This memo reports minimum optical phonon frequency, density and maximum zone-centre phonon frequency without LO shift for 9 crystals of space group Pmm2. All values come from PET-MAD-S 1.6 calculations in UPET 0.3.1.

| crystal | min. optical phonon at Γ (cm⁻¹) | density (g/cm³) | max. phonon at Γ, no LO shift (cm⁻¹) |
|---|---|---|---|
| Cu3Ag3Sn2 | 46 | 9.431 | 184.0 |
| ZrHf2WSi4 | -37 | 9.056 | 384.2 |
| ZrHfSiGe | -102 | 8.360 | 336.2 |
| Hg4PTe2Br | 13 | 7.285 | 317.1 |
| Ga2In2AsN3 | 88 | 6.356 | 548.1 |
| GaIn3As2N2 | 49 | 6.131 | 485.2 |
| ScGaTe2H2 | -69 | 5.542 | 1514.5 |
| ZrTi2VSi4 | 18 | 4.740 | 412.6 |
| Al2Ga4AsP5 | 63 | 3.755 | 460.4 |

The maximum zone-centre phonon frequency without LO shift and the density mostly move in opposite directions across the table. Ga2In2AsN3 and ZrTi2VSi4 go the other way. Ga2In2AsN3 has the higher maximum zone-centre phonon frequency without LO shift, 548.1 cm⁻¹ against 412.6 cm⁻¹, and still its density is higher, 6.356 g/cm³ against 4.740 g/cm³. Hg4PTe2Br and ZrHf2WSi4 form another counterexample. ZrHf2WSi4 carries the higher maximum zone-centre phonon frequency without LO shift of the two, 384.2 cm⁻¹ to 317.1 cm⁻¹, yet ZrHf2WSi4 ends up with a higher density, 9.056 g/cm³ versus 7.285 g/cm³. The table lists imaginary phonon frequencies as negative values. Any such value shows that the structure is unstable in the form given here.